# Calculated maximum shift of a host atom, outward shift of the neighbours and defect formation energy for lanthanum vacancies

The following table covers 8 lanthanum vacancies and gives their maximum shift of a host atom, outward shift of the neighbours and defect formation energy as calculated with PET-OMat-S in UPET 0.3.1.

```json
[
  {"crystal": "KLaC4", "crystal structure": "C2", "defect": "La vacancy, cell of 23 atoms", "max. shift of a host atom (Å)": 1.29, "mean outward shift of neighbours (Å)": 0.044, "defect formation energy (eV)": 5.04},
  {"crystal": "LaB4C2", "crystal structure": "Amm2", "defect": "La vacancy, cell of 27 atoms", "max. shift of a host atom (Å)": 0.07, "mean outward shift of neighbours (Å)": -0.010, "defect formation energy (eV)": 1.97},
  {"crystal": "LaCI", "crystal structure": "–", "defect": "La vacancy, sheet, cell of 23 atoms", "max. shift of a host atom (Å)": 0.45, "mean outward shift of neighbours (Å)": 0.177, "defect formation energy (eV)": 4.10},
  {"crystal": "LaCu2Ge2", "crystal structure": "I4/mmm", "defect": "La vacancy, cell of 24 atoms", "max. shift of a host atom (Å)": 0.02, "mean outward shift of neighbours (Å)": -0.005, "defect formation energy (eV)": 4.15},
  {"crystal": "LaIrSi3", "crystal structure": "I4mm", "defect": "La vacancy, cell of 24 atoms", "max. shift of a host atom (Å)": 0.06, "mean outward shift of neighbours (Å)": -0.027, "defect formation energy (eV)": 4.55},
  {"crystal": "La2Ti2O7", "crystal structure": "Fd-3m", "defect": "La vacancy, cell of 43 atoms", "max. shift of a host atom (Å)": 0.23, "mean outward shift of neighbours (Å)": -0.056, "defect formation energy (eV)": 11.71},
  {"crystal": "LaAlO3", "crystal structure": "I4/mcm", "defect": "La vacancy, cell of 39 atoms", "max. shift of a host atom (Å)": 0.20, "mean outward shift of neighbours (Å)": 0.093, "defect formation energy (eV)": 11.77},
  {"crystal": "LaNi5", "crystal structure": "P6/mmm", "defect": "La vacancy, cell of 35 atoms", "max. shift of a host atom (Å)": 0.30, "mean outward shift of neighbours (Å)": -0.087, "defect formation energy (eV)": 4.51}
]
```

The defect formation energy gives no useful indication of the maximum shift of a host atom here. The La vacancy in LaAlO3 tops the table in defect formation energy with 11.77 eV. The La vacancy in LaB4C2 sits at the bottom with 1.97 eV. For the 3 crystals that contain carbon, the defect formation energy averages 3.70 eV. The rest average 7.34 eV.